The density and volume per atom of 9 crystals of space group I4/mmm are tabulated below. I obtained them from calculations with PBEsol, carried out in the unnamed code. Mean atomic masses are taken from the formulas, not from the calculations.

```
crystal,mean atomic mass (u),density (g/cm³),volume per atom (Å³)
H,1.01,0.12,13.6
CaF3,24.27,3.62,11.1
VSi2,35.70,4.74,12.5
HBr,40.46,2.71,24.8
As,74.92,6.58,18.9
Hf3Ge,152.03,12.93,19.5
Os,190.23,22.66,13.9
Pt,195.08,21.31,15.2
Tl,204.38,11.99,28.3
```

Crystals with a larger volume per atom tend to have a higher mean atomic mass as well, though not in every case. One exception is HBr: its volume per atom is larger than that of Os (24.8 Å³ against 13.9 Å³), yet its mean atomic mass is lower (40.46 u against 190.23 u). I find the largest volume per atom for Tl, 28.3 Å³, and the smallest volume per atom for CaF3, 11.1 Å³.